## Calculated outward shift of the neighbours and maximum shift of a host atom for point defects in crystals that contain silicon

Below are 7 point defects in crystals that contain silicon. For each one, the table gives outward shift of the neighbours and maximum shift of a host atom. The values come from PW91 calculations in VASP.

```
crystal    crystal structure                                                    defect  mean outward shift of neighbours (Å)  max. shift of a host atom (Å)
NbNiSi          half-Heusler                       Nb-on-Ni antisite, cell of 24 atoms                                 0.089                            0.1
CoSi                   P2_13                              Co vacancy, cell of 31 atoms                                -0.036                            0.1
CoNi3Si8               Pm-3m                              Ni vacancy, cell of 23 atoms                                -0.046                            0.3
Si4Ge3Sn                Pmm2                Si vacancy (site 1 of 4), cell of 31 atoms                                -0.158                            0.2
SiGe                wurtzite                              Ge vacancy, cell of 35 atoms                                -0.220                            0.2
Si2GeSnO8               Cmmm  O vacancy (next to 1 O, 2 Si and 1 Sn), cell of 23 atoms                                -0.222                            0.8
SiSn7                   P3m1                              Si vacancy, cell of 31 atoms                                -0.430                            1.6
```

Group the crystals. 3 of them contain tin, with a mean maximum shift of a host atom of 0.9 Å. The others give a mean of 0.2 Å. Compare outward shift of the neighbours and maximum shift of a host atom. In most cases, the crystal with the larger outward shift of the neighbours has the smaller maximum shift of a host atom. The tendency does not hold for the Ni vacancy in CoNi3Si8 and the Ge vacancy in SiGe. The outward shift of the neighbours is -0.046 Å for the Ni vacancy in CoNi3Si8 and -0.220 Å for the Ge vacancy in SiGe. The maximum shift of a host atom is 0.3 Å for the Ni vacancy in CoNi3Si8 and 0.2 Å for the Ge vacancy in SiGe, so larger for the Ni vacancy in CoNi3Si8.